For 9 sheets that contain antimony, the electron affinity, ionisation energy, energy above the bulk and band gap given here were computed with rev-vdW-DF2, using Quantum ESPRESSO.

```
crystal              form  electron affinity (eV)  ionisation energy (eV)  energy above the bulk (J/m²)  band gap (eV)
SbI3             2 layers                   4.196                     6.3                           0.2           2.06
Sb2S3            3 layers                   5.402                     5.8                           0.3           0.40
Ge2Sb2S5     single layer                   5.079                     5.8                           0.3           0.69
Ge2Sb2Se5    single layer                   4.863                     5.5                           0.3           0.62
CoSbS3           2 layers                   5.179                     5.4                           0.4           0.21
Ge2Bi3SbTe8  single layer                   4.379                     5.3                           0.3           0.96
Sb4Te3Se3    single layer                   4.933                     5.2                           0.3           0.30
Sb4Te5Se         2 layers                   4.630                     5.0                           0.4           0.34
PbSb2Te4         2 layers                   4.556                     5.0                           0.4           0.40
```

The 4 crystals that contain tellurium have a mean ionisation energy of 5.1 eV, while the remaining ones average 5.8 eV. On the whole, the energy above the bulk runs against the ionisation energy. Where the ionisation energy is higher, the energy above the bulk is usually lower. Compare CoSbS3 with Sb4Te3Se3. The former has the higher ionisation energy, 5.4 eV against 5.2 eV, but its energy above the bulk is higher, 0.4 J/m² against 0.3 J/m².